Crystals that contain vanadium, calculated shear modulus and Grüneisen parameter

The table lists shear modulus and Grüneisen parameter for 7 crystals that contain vanadium. All values were calculated with PBEsol in VASP.

```
crystal,structure,shear modulus (GPa),Grüneisen parameter at 300 K
TaV2N3,R32,253,1.53
VSi2,P6_422,158,1.53
VSi2,P6_222,158,1.53
VAlFe2,Heusler,147,1.68
VGaFe2,Heusler,133,1.83
VInFe2,Heusler,89,2.08
VGaNi2,Heusler,41,2.69
```

The shear modulus and the Grüneisen parameter tend to move in opposite directions in this table. Down the group, with only one element changed, the Grüneisen parameter rises steadily: VAlFe2 1.68, VGaFe2 1.83, VInFe2 2.08.